Calculated density and mean nearest-neighbour distance of crystals of space group P4/mcc

For 10 crystals of space group P4/mcc, density and mean nearest-neighbour distance were computed. The method was PBEsol, and the program was VASP 6.6.1. The table shows the results. No calculation is needed for the mean atomic mass. The formula gives it.

```
crystal,density (g/cm³),mean atomic mass (u),mean nearest-neighbour distance (Å)
TaO4,7.743,49,1.633
Sr2ZrHfO6,6.609,54,2.174
Mn4BC,8.003,40,2.076
Nb4CoSi,8.162,76,2.538
Ti4NiP,5.445,47,2.511
TaCl4,3.479,65,2.518
Sr2ZrSnO6,5.913,48,2.171
Sr2RuSnO6,6.446,49,2.110
Nb4NiSn,8.805,92,2.584
Hf4CoP,12.861,134,2.651
```

- A larger mean nearest-neighbour distance mostly goes with a higher mean atomic mass.
- Ti4NiP does not follow this. Its mean nearest-neighbour distance is larger than that of TaO4, 2.511 Å against 1.633 Å. Yet its mean atomic mass is lower: 47 u against 49 u.
- The mean nearest-neighbour distance is largest for Hf4CoP (2.651 Å) and smallest for TaO4 (1.633 Å).